Calculated minimum direct gaps of crystals of space group C2

The table lists minimum direct gaps for 18 crystals of space group C2, calculated with GLLB-SC in GPAW 26.7.0. The crystal structures were relaxed beforehand with PBEsol. Unlike the other columns, mean atomic mass needs no calculation beyond the formula.

| crystal | mean atomic mass (u) | minimum direct gap (eV) |
|---|---|---|
| Al2B3N5 | 15.6 | 6.11 |
| Si3CO8 | 18.7 | 9.88 |
| Si4GeSnO12 | 27.5 | 6.92 |
| Ti3GeO8 | 28.7 | 6.06 |
| Si3Ge3N8 | 29.6 | 4.80 |
| MgZnO2 | 30.4 | 4.22 |
| TiGe2O6 | 32.1 | 7.07 |
| Zr3Si3N8 | 33.6 | 3.35 |
| LiAgP2S6 | 36.9 | 2.79 |
| YSc2Ga3N6 | 39.3 | 3.13 |
| HfTiO4 | 48.4 | 4.95 |
| ZrHf2Si2GeN8 | 49.2 | 3.57 |
| Ta2ZnO6 | 58.1 | 6.43 |
| SiSnSe2S2 | 61.5 | 3.02 |
| SiSnSe4 | 77.1 | 2.03 |
| Ga3SbAs2 | 80.1 | 0.58 |
| Sb4Te3Se3 | 110.7 | 0.92 |
| BiSbTe3 | 142.7 | 0.65 |

Crystals with a higher mean atomic mass mostly have a smaller minimum direct gap. Compare Ta2ZnO6 and MgZnO2: the mean atomic mass is higher for Ta2ZnO6 (58.1 u, against 30.4 u), but the minimum direct gap is larger (6.43 eV, against 4.22 eV). TiGe2O6 and Al2B3N5 likewise go against the tendency. The mean atomic mass of TiGe2O6 is higher (32.1 u against 15.6 u), and still its minimum direct gap is larger (7.07 eV against 6.11 eV). The largest minimum direct gap belongs to Si3CO8 (9.88 eV), the smallest to Ga3SbAs2 (0.58 eV).